Here are bulk modulus, Young's modulus, elastic constant C44 and maximum zone-centre phonon frequency without LO shift for 11 crystals of space group R-3m. Every value was calculated with PBEsol, using the unnamed code.

| crystal | bulk modulus (GPa) | Young's modulus (GPa) | C44 (GPa) | max. phonon at Γ, no LO shift (cm⁻¹) |
|---|---|---|---|---|
| Hf2Ta3C5 | 306 | 535.1 | 251.0 | 683.7 |
| ScTaC2 | 248 | 440.8 | 189.9 | 714.9 |
| Ta2Al3Cu | 173 | 309.0 | 127.5 | 551.3 |
| Hf2Al3Ir | 162 | 247.7 | 106.0 | 493.3 |
| Mg3ZnSi2O8 | 187 | 270.8 | 104.5 | 808.5 |
| Hf2AlN | 158 | 236.5 | 90.0 | 549.4 |
| Zr3Mo2 | 138 | 134.1 | 52.8 | 209.8 |
| Ni3Sn2P2 | 118 | 112.5 | 51.4 | 401.7 |
| MgSn2P2 | 59 | 79.5 | 38.7 | 273.9 |
| InCd2N | 66 | 70.3 | 26.9 | 351.3 |
| Cs4HfGeCl12 | 11 | 15.3 | 5.4 | 321.8 |

By and large, the Young's modulus is higher for crystals whose bulk modulus is higher. An exception shows up with Mg3ZnSi2O8, whose bulk modulus of 187 GPa is higher than that of Ta2Al3Cu (173 GPa). Its Young's modulus, 270.8 GPa, is nonetheless lower than the 309.0 GPa of Ta2Al3Cu. Averaged over the 3 crystals that contain tantalum, the bulk modulus is 242 GPa, compared with 112 GPa for the rest. Hf2Ta3C5 has the highest bulk modulus here (306 GPa), and Cs4HfGeCl12 the lowest (11 GPa).